For 9 crystals that contain copper, volume per atom and density were calculated with PET-MAD-S 1.6 using UPET. The results are given below. Mean atomic mass is listed for reference. It is determined by the formula and not by the calculations.

```
crystal,structure,mean atomic mass (u),volume per atom (Å³),density (g/cm³)
Ba2CuSe3,P-6,96,39.32,4.0
NbCu3Se3S,R3m,69,22.23,5.2
Mg3Cu5,C222,49,14.00,5.8
CuBiS2,P3m1,84,23.48,6.0
SrCu2As2,I4/mmm,73,18.89,6.4
Ba2LaCu3O7,Pmmm,55,13.72,6.7
TlCu2Te2,I4/mmm,117,24.77,7.9
NiCu5,C2/m,63,11.25,9.3
Cu4Pd,P4_2/m,72,12.25,9.8
```

Of all entries, Cu4Pd has the highest density, 9.8 g/cm³, and Ba2CuSe3 the lowest, 4.0 g/cm³. Density and volume per atom tend to move in opposite directions in this table. Compare TlCu2Te2 (density 7.9 g/cm³, volume per atom 24.77 Å³) with Mg3Cu5 (density 5.8 g/cm³, volume per atom 14.00 Å³). Here the crystal with the higher density has the larger volume per atom. The mean atomic mass is 117 u for TlCu2Te2 and 49 u for Mg3Cu5. This difference accounts for the higher density of TlCu2Te2, despite its larger volume per atom, because density equals mean atomic mass over volume per atom.